**Films with (0001) faces that contain nickel: calculated surface energy and mean nearest-neighbour distance**

Below are 9 films with (0001) faces that contain nickel. For each one, SevenNet 0.13.0 calculations at the SevenNet-l3i5 level give the surface energy and mean nearest-neighbour distance shown.

| crystal | crystal structure | film | surface energy (J/m²) | mean nearest-neighbour distance (Å) |
|---|---|---|---|---|
| NiSi2(0001) | CdI2 type | 21.2 Å | 1.15 | 2.3882 |
| TiNi3(0001) | P6_3/mmc | 6.2 Å | 1.82 | 2.4967 |
| TiNiO3(0001) | R-3 | 18.1 Å | 1.69 | 1.8948 |
| NiPt2(0001) | CdI2 type | 12.9 Å | 1.11 | 2.6204 |
| Ni3S2(0001) | R32 | 9.5 Å | 0.93 | 2.2175 |
| Ni3Sn(0001) | P6_3/mmc | 6.3 Å | 1.29 | 2.5686 |
| Al2Ni9Ge(0001) | P-3m1 | 18.3 Å | 1.90 | 2.4907 |
| CoNi3(0001) | P6_3/mmc | 4.0 Å | 1.89 | 2.3820 |
| Ni(0001) | R-3m | 12.0 Å | 1.94 | 2.4792 |

The mean nearest-neighbour distance and the surface energy show no clear relation in this table. With mean nearest-neighbour distances of 2.3882 Å and 2.3820 Å, NiSi2(0001) and CoNi3(0001) are close in mean nearest-neighbour distance, yet their surface energies (1.15 J/m² against 1.89 J/m²) are clearly apart. The mean nearest-neighbour distance is largest for NiPt2(0001), at 2.6204 Å, and smallest for TiNiO3(0001), at 1.8948 Å.